# Calculated density, volume per atom and band gap of crystals that contain lead

Listed below are the density, volume per atom and band gap of 9 crystals that contain lead, each of them calculated at the PBE level with Quantum ESPRESSO 7.5.

| crystal | structure | density (g/cm³) | volume per atom (Å³) | band gap (eV) |
|---|---|---|---|---|
| Cs8BaPbBr12 | R-3 | 3.84 | 46.58 | 4.0 |
| BaTi2PbO6 | I4mm | 6.25 | 14.24 | 2.2 |
| SrZrTiPbO6 | Pm | 6.30 | 13.97 | 2.8 |
| La6SnPb | P4/mmm | 7.36 | 32.69 | 0.0 |
| LaNbPb2O6 | C2/m | 7.74 | 15.92 | 2.0 |
| SrRu2PbO6 | P4/mmm | 7.83 | 12.57 | 0.0 |
| Mn2Pb2AsP | P4mm | 8.24 | 21.17 | 0.0 |
| HfCd2PbO6 | I4/m | 8.59 | 13.66 | 0.7 |
| TaPb2BiO6 | P4/mmm | 9.52 | 15.71 | 0.0 |

As a rough tendency, rather than a strict rule, the density is lower for those crystals whose band gap is larger. The comparison between HfCd2PbO6 and La6SnPb does not fit this picture. The band gap of HfCd2PbO6 is 0.7 eV, larger than the 0.0 eV of La6SnPb, but the density of HfCd2PbO6 is higher, at 8.59 g/cm³ compared with 7.36 g/cm³.